The values below are calculated, not measured. They give the layer spacing, mean nearest-neighbour distance and interlayer binding energy of 7 sheets that contain selenium, from PET-OMAD-S+D3(BJ) runs in UPET 0.3.1.

| crystal | form | layer spacing (Å) | mean nearest-neighbour distance (Å) | binding energy of the two layers (J/m²) |
|---|---|---|---|---|
| Al2SeS | turned 180°, Se over S | 8.35 | 2.37 | 0.303 |
| InBiTe2Se | turned 180°, Te over In | 9.52 | 2.92 | 0.691 |
| ScBiTeSe2 | parallel, Te over a deeper Se | 9.54 | 2.79 | 0.740 |
| InSe | turned 180°, Se over In | 8.12 | 2.63 | 0.484 |
| GaInTeSe | turned 180°, Se over a hollow | 7.97 | 2.61 | 0.516 |
| ScSbTe2Se | turned 180°, Se over Sc | 9.66 | 2.81 | 0.680 |
| Y2Te2Se | parallel, Te over Te | 10.37 | 2.93 | 0.435 |

As a rule, the layer spacing is larger where the mean nearest-neighbour distance is larger. The rule does not always hold. Compare InBiTe2Se and ScBiTeSe2: mean nearest-neighbour distance 2.92 Å and 2.79 Å, layer spacing 9.52 Å and 9.54 Å. Here the crystal with the larger mean nearest-neighbour distance has the smaller layer spacing, against the trend.